## Densities of states near the Fermi level in crystals that contain silicon, computed values

Using VASP 6.6.1 with PBEsol, densities of states near the Fermi level were calculated for 13 crystals that contain silicon. The table gives the results. Relaxation of the structures was done separately, with PBE, before the runs listed here. The mean atomic mass is not a calculated result. It follows directly from the formula.

```
crystal    structure  DOS within 0.2 eV of the Fermi level (states/eV per atom)  mean atomic mass (u)
NbW2Si5Ge         Cm                                                       0.27                  74.8
TiSi2           Cmcm                                                       0.27                  34.7
W2Si3Ge         Amm2                                                       0.13                  87.4
CoAgSi2       Pmn2_1                                                       0.40                  55.7
TiVSi4          Amm2                                                       0.53                  35.2
ZrSi            Pnma                                                       0.26                  59.7
Si5Pb3           R3m                                                       0.11                  95.3
LiYAlSi2        Imm2                                                       0.47                  35.8
TiNi2WSi4       P2/m                                                       0.47                  57.7
LiSi2C4         Amm2                                                       0.18                  15.9
HfNbSi2       Pmc2_1                                                       0.47                  81.9
LaRuSi3         I4mm                                                       0.38                  64.8
Si2GeC           R3m                                                       0.22                  35.2
```

Between Si5Pb3 (0.11 states/eV per atom) and TiVSi4 (0.53 states/eV per atom) lies the whole spread of density of states near the Fermi level in this table. For these entries, mean atomic mass and density of states near the Fermi level appear unrelated.